Crystals of four elements, calculated maximum zone-centre phonon frequency without LO shift, minimum optical phonon frequency and volume per atom

Listed here are 10 crystals of four elements and their maximum zone-centre phonon frequency without LO shift, minimum optical phonon frequency and volume per atom, each value calculated by the unnamed code with r2SCAN.

```
crystal,structure,"max. phonon at Γ, no LO shift (cm⁻¹)",min. optical phonon at Γ (cm⁻¹),volume per atom (Å³)
Na2MgC2O6,R-3,1451.00,108.2,10.36
SiGeSn2O8,Cmmm,833.91,130.1,10.25
Ba2ZnMoO6,Fm-3m,779.41,119.8,13.34
Mg2SiGeO6,R3,755.46,248.4,9.22
WMoSiGe,P3m1,424.20,164.5,15.30
ZrTiCo2P2,P-4m2,391.20,165.3,14.27
CdCu2SiTe4,I-42m,350.28,44.7,28.00
AlIn2SbAs2,Cm,340.86,49.3,28.48
Zn3Cd2SeS4,R3m,338.13,32.6,22.45
Cs2AlCuI6,Fm-3m,200.27,-52.0,37.37
```

Of all entries, Na2MgC2O6 has the highest maximum zone-centre phonon frequency without LO shift, 1451.00 cm⁻¹, and Cs2AlCuI6 the lowest maximum zone-centre phonon frequency without LO shift, 200.27 cm⁻¹. A higher maximum zone-centre phonon frequency without LO shift generally goes with a smaller volume per atom here, though not in every case.

Na2MgC2O6 and Mg2SiGeO6 go against this: Na2MgC2O6 has the higher maximum zone-centre phonon frequency without LO shift (1451.00 cm⁻¹ against 755.46 cm⁻¹) but the larger volume per atom (10.36 Å³ against 9.22 Å³). Maximum zone-centre phonon frequency without LO shift averages 954.94 cm⁻¹ over the 4 crystals that contain oxygen and 340.82 cm⁻¹ over the remaining ones.

Negative frequencies in the table stand for imaginary modes, so the structure is not stable in this form.